This table collects the formation energy, Debye temperature and Poisson's ratio of 8 crystals that contain gallium. Each value was calculated in MACE with MACE-MPA-0.

```json
[
  {"crystal": "YGaO3", "structure": "R3c", "formation energy (eV/atom)": -2.803, "elastic Debye temperature (K)": 473, "Poisson's ratio": 0.28},
  {"crystal": "Y6AlGaN8", "structure": "P3m1", "formation energy (eV/atom)": -1.360, "elastic Debye temperature (K)": 361, "Poisson's ratio": 0.34},
  {"crystal": "ScGa2N3", "structure": "Cm", "formation energy (eV/atom)": -0.867, "elastic Debye temperature (K)": 500, "Poisson's ratio": 0.30},
  {"crystal": "GaInAg2S4", "structure": "I-42m", "formation energy (eV/atom)": -0.468, "elastic Debye temperature (K)": 231, "Poisson's ratio": 0.35},
  {"crystal": "Ga2SbP", "structure": "P-4m2", "formation energy (eV/atom)": -0.246, "elastic Debye temperature (K)": 292, "Poisson's ratio": 0.27},
  {"crystal": "Ga6CoIr", "structure": "Pmn2_1", "formation energy (eV/atom)": -0.326, "elastic Debye temperature (K)": 321, "Poisson's ratio": 0.29},
  {"crystal": "Ga5Sb3N2", "structure": "C2", "formation energy (eV/atom)": -0.046, "elastic Debye temperature (K)": 230, "Poisson's ratio": 0.33},
  {"crystal": "AlGa3Au4O8", "structure": "P-3m1", "formation energy (eV/atom)": -1.455, "elastic Debye temperature (K)": 340, "Poisson's ratio": 0.33}
]
```

Crystals with a higher Debye temperature tend to have a lower formation energy. ScGa2N3 and AlGa3Au4O8 run against this tendency. ScGa2N3 has the higher Debye temperature of the two (500 K and 340 K), while its formation energy is higher (-0.867 eV/atom and -1.455 eV/atom).